The following table contains calculated values of density, formation energy and mean nearest-neighbour distance for 13 crystals that contain scandium. The calculations were carried out in the unnamed code with r2SCAN. The mean atomic mass is not calculated in the same way as the other columns. It is obtained from the formula alone.

```
crystal         structure  density (g/cm³)  formation energy (eV/atom)  mean nearest-neighbour distance (Å)  mean atomic mass (u)
Sc3HfIr8              R3m            15.44                      -0.792                                 2.74                 154.3
ScAlGa6N8            C2/m             6.56                      -0.559                                 2.06                  37.6
Y2Sc2AlIn3N8           P2             6.29                      -1.070                                 2.23                  47.0
Y2Sc3In3N8           Cmm2             6.28                      -1.238                                 2.27                  48.1
LuSc3Al2Ga2O12         R3             5.59                      -3.224                                 1.94                  34.8
ScAgSeS               R3m             5.30                      -1.337                                 2.68                  66.0
ScInN2                 Cm             5.23                      -1.002                                 2.12                  46.9
ScAlIn4As6           P3m1             4.93                      -0.526                                 2.59                  81.7
Sc3InC              Pm-3m             4.64                      -0.858                                 2.46                  52.3
ScSbS2               C2/c             4.02                      -1.354                                 2.58                  57.7
ScC             rock salt             3.70                      -0.330                                 2.34                  28.5
Sc4O                Pm-3m             3.44                      -1.181                                 2.47                  39.2
Sc2C                Fd-3m             3.19                      -0.638                                 2.29                  34.0
```

Of all crystals in the table, ScC has the highest formation energy, -0.330 eV/atom, while LuSc3Al2Ga2O12 has the lowest formation energy, -3.224 eV/atom. No clear relation between formation energy and mean atomic mass can be seen in this table.